## Crystals that contain sodium: band gaps

The following table covers 11 crystals that contain sodium. Their band gaps are not measured values but results of PW91 calculations that I carried out with FLEUR. Before these calculations, I relaxed the crystal structures with PBEsol. The mean atomic mass follows directly from the formula and does not depend on the calculations.

```
crystal    structure  band gap (eV)  mean atomic mass (u)
NaLi4F5       I4/mmm           8.00                    15
NaAgB2H8        P3m1           3.53                    13
NaNbO3          Amm2           2.09                    33
NaLaTi2O6     P4/mmm           2.00                    35
Na3In2F5      I4/mmm           1.76                    39
NaBiS2          Fdd2           0.88                    74
Na4SrCS        P-6m2           0.00                    32
NaSn2         I4/mmm           0.00                    87
NaSn2           Fmmm           0.00                    87
NaAlPb        P4/nmm           0.00                    86
NaCd13         Fm-3c           0.00                   106
```

Crystals with a larger band gap mostly have a lower mean atomic mass. The tendency does not hold for Na3In2F5 and Na4SrCS. The band gap is 1.76 eV for Na3In2F5 and 0.00 eV for Na4SrCS, so it is larger for Na3In2F5, whereas the mean atomic mass of Na3In2F5 (39 u) is higher than that of Na4SrCS (32 u).